Crystals of space group Fm-3m that contain oxygen: calculated minimum optical phonon frequency, maximum zone-centre phonon frequency without LO shift and lattice parameter a

We used UPET 0.3.1 with PET-OMat-S to calculate the minimum optical phonon frequency, maximum zone-centre phonon frequency without LO shift and lattice parameter a of 14 crystals of space group Fm-3m that contain oxygen, and the table summarizes what came out. The mean atomic mass listed in the table is taken from the formula rather than from the calculations.

| crystal | mean atomic mass (u) | min. optical phonon at Γ (cm⁻¹) | max. phonon at Γ, no LO shift (cm⁻¹) | a (Å) |
|---|---|---|---|---|
| Sc2AlFeO6 | 26.87 | −383.6 | 955 | 7.3711 |
| Li2NbVO6 | 25.37 | −274.5 | 915 | 7.7284 |
| Y2AlFeO6 | 35.66 | −303.4 | 905 | 7.4873 |
| Y2AlRuO6 | 40.19 | −311.3 | 867 | 7.6300 |
| Sr2TiSnO6 | 43.78 | −130.3 | 794 | 8.0577 |
| La2MnCoO6 | 48.77 | −207.2 | 787 | 7.8122 |
| CaAl2GeO6 | 26.27 | −227.0 | 764 | 7.4943 |
| AlFeBi2O6 | 59.68 | −257.3 | 760 | 7.6096 |
| CoGe2TeO6 | 42.78 | −251.8 | 744 | 7.9030 |
| La2AlFeO6 | 45.66 | −158.6 | 743 | 7.6562 |
| Sr2MoPbO6 | 57.44 | −199.4 | 740 | 8.6131 |
| Ba2VSbO6 | 54.34 | 118.1 | 735 | 8.2187 |
| Ba2CoMoO6 | 52.55 | 116.0 | 710 | 8.1829 |
| Sr2RuBiO6 | 58.13 | −183.8 | 703 | 8.4331 |

Across the table, the minimum optical phonon frequency ranges from −383.6 cm⁻¹ for Sc2AlFeO6 to 118.1 cm⁻¹ for Ba2VSbO6. On the whole, crystals with a higher minimum optical phonon frequency tend to have a lower maximum zone-centre phonon frequency without LO shift, although the trend is not without exceptions. A counterexample is Sr2TiSnO6, whose minimum optical phonon frequency (−130.3 cm⁻¹) is higher than that of CoGe2TeO6 (−251.8 cm⁻¹) but whose maximum zone-centre phonon frequency without LO shift (794 cm⁻¹) is higher than the value for CoGe2TeO6 (744 cm⁻¹). The mean minimum optical phonon frequency is −273.5 cm⁻¹ among the 6 crystals that contain aluminium and −126.6 cm⁻¹ among those that do not. Each step down the group increases the minimum optical phonon frequency, as the series Sc2AlFeO6 −383.6 cm⁻¹, Y2AlFeO6 −303.4 cm⁻¹, La2AlFeO6 −158.6 cm⁻¹ shows. Negative values among the phonon frequencies in the table represent imaginary frequencies. Their presence means that this form of the structure is not stable.